In this exercise we look at 14 films with (100) faces. Their density of states near the Fermi level and net spin moment per atom were calculated with PBEsol, using GPAW, and are listed in the table. Before these calculations, the structures had been relaxed with another method, PBE.

```
crystal            crystal structure                     film  DOS within 0.2 eV of the Fermi level (states/eV per atom)  net moment per atom (μB)
Ti3Nb3S2O10(100)                   –   10 Å, S at the surface                                                       0.52                      0.06
Ti3Nb3Se2O10(100)                  –  10 Å, Se at the surface                                                       0.54                      0.06
VWMoSi2Ge(100)                     –    8 Å, V at the surface                                                       0.79                      0.15
CeCuAgGe2(100)                 I-4m2                    4.2 Å                                                       1.67                      0.15
CeCu2SiGe(100)                  I4mm                    4.1 Å                                                       1.88                      0.17
CeCu2Ge2(100)                 I4/mmm                    4.2 Å                                                       1.86                      0.17
TiRuO4(100)                     Cmmm                    6.5 Å                                                       0.61                      0.25
TaVSe4(100)                     Cmmm                    8.7 Å                                                       0.54                      0.29
VO2(100)                    P4_2/mnm                    6.9 Å                                                       0.44                      0.33
FeCoB2(100)                   Pmn2_1                    4.5 Å                                                       0.67                      0.35
YFeAsS(100)                   P4/nmm                    8.9 Å                                                       0.53                      0.49
LiFeAs(100)                        –   8 Å, Li at the surface                                                       0.69                      0.53
LiCdFe2As2(100)                    –   8 Å, Cd at the surface                                                       0.69                      0.63
CoCu(100)                       C2/m                    8.2 Å                                                       0.97                      0.86
```

Sorting by density of states near the Fermi level does not bring the net spin moment per atom into any recognisable order for this set. Grouping the crystals helps here: the 3 that contain arsenic have a mean net spin moment per atom of 0.55 μB, the rest a mean of 0.26 μB. The density of states near the Fermi level of Ti3Nb3Se2O10(100) (0.54 states/eV per atom) is close to that of YFeAsS(100) (0.53 states/eV per atom). Their net spin moment per atom, however, differs clearly: 0.06 μB for Ti3Nb3Se2O10(100), 0.49 μB for YFeAsS(100).